# Table of density of states near the Fermi level, formation energy, density and mean nearest-neighbour distance for crystals that contain sulfur

For 9 crystals that contain sulfur, the table gives the density of states near the Fermi level, formation energy, density and mean nearest-neighbour distance, all calculated in CP2K 2026.2 at the PBEsol level.

| crystal | structure | DOS within 0.2 eV of the Fermi level (states/eV per atom) | formation energy (eV/atom) | density (g/cm³) | mean nearest-neighbour distance (Å) |
|---|---|---|---|---|---|
| AlSi2S6 | C222 | 0.6 | -0.406 | 1.86 | 2.14 |
| CaTi2S4 | P2/m | 0.6 | -1.720 | 3.25 | 2.47 |
| Ge3SnS4 | Pmmm | 0.0 | -0.372 | 4.60 | 2.72 |
| LaS | rock salt | 0.5 | -2.242 | 5.72 | 2.92 |
| PtGe3S4 | Pmmm | 0.3 | -0.259 | 6.18 | 2.57 |
| HgSbS2 | R-3m | 0.5 | -0.143 | 7.02 | 2.82 |
| Pt3PbS4 | Pmmm | 0.4 | -0.322 | 9.10 | 2.38 |
| TaS | WC type | 0.6 | -0.899 | 11.76 | 2.50 |
| TaS | NiAs type | 0.6 | -0.934 | 11.84 | 2.49 |

At 11.84 g/cm³, the density of TaS (NiAs type) is the highest density here. The lowest density is that of AlSi2S6, at 1.86 g/cm³. There is no clear connection between the density and the formation energy for these crystals.